Debye temperature and shear modulus for a set of crystals of two elements

We ran r2SCAN+rVV10 calculations in VASP for 11 crystals of two elements and report their Debye temperature and shear modulus in the following table. Keep in mind that the mean atomic mass comes from the formula alone, not from the calculations.

\begin{tabular}{lrrrr}
\hline
crystal & structure & elastic Debye temperature (K) & shear modulus (GPa) & mean atomic mass (u) \\
\hline
SnO2 & Pa-3 & 594.95 & 120 & 50 \\
TaSi2 & I4/mmm & 558.19 & 156 & 79 \\
WO3 & P4/nmm & 525.19 & 101 & 58 \\
WS2 & Pa-3 & 367.17 & 65 & 83 \\
Mg2Sn & antifluorite & 349.72 & 36 & 56 \\
GeSe & rock salt & 344.58 & 49 & 76 \\
MnPt3 & Cu3Au type & 322.36 & 101 & 160 \\
CdSe & rock salt & 259.53 & 34 & 96 \\
HgS & zinc blende & 151.94 & 13 & 116 \\
HgSe & wurtzite & 135.23 & 12 & 140 \\
Cu2O & Pn-3m & 111.51 & 4 & 48 \\
\hline
\end{tabular}

The highest Debye temperature belongs to SnO2, at 594.95 K. The lowest belongs to Cu2O, at 111.51 K. In most cases, the crystal with the higher shear modulus also has the higher Debye temperature. An example that does not fit is MnPt3, whose shear modulus (101 GPa) is higher than that of Mg2Sn (36 GPa), although its Debye temperature (322.36 K) is lower than that of Mg2Sn (349.72 K).